### Survey of crystals with the rock-salt structure with respect to volume per atom and density

Calculations with PBEsol in the unnamed code were carried out for 11 crystals with the rock-salt structure. The table gives the resulting volume per atom and density. Mean atomic masses are included for reference. They follow from the formula and are not outputs of the calculations.

```
crystal  mean atomic mass (u)  volume per atom (Å³)  density (g/cm³)
TiAl                     37.4                 17.89              3.5
BP                       20.9                  9.86              3.5
BN                       12.4                  5.28              3.9
SbS                      76.9                 23.05              5.5
CuS                      47.8                 13.85              5.7
GeSe                     75.8                 21.50              5.9
ZrS                      61.6                 17.23              5.9
BAs                      42.9                 11.92              6.0
CuI                      95.2                 21.83              7.2
SbN                      67.9                 14.92              7.6
IrS                     112.1                 14.51             12.8
```

There is a general tendency for the density to be higher in crystals with a higher mean atomic mass. Not every pair follows the trend, however. SbS has a higher mean atomic mass than BAs, with 76.9 u compared with 42.9 u, but its density of 5.5 g/cm³ is lower than the 6.0 g/cm³ of BAs. That SbS is less dense than BAs while having heavier atoms is explained by the space these atoms take up. The volume per atom is 23.05 Å³, compared with 11.92 Å³ for BAs. Descending one group of the periodic table gives the series BN 3.9 g/cm³, BP 3.5 g/cm³, BAs 6.0 g/cm³, along which the density does not vary monotonically.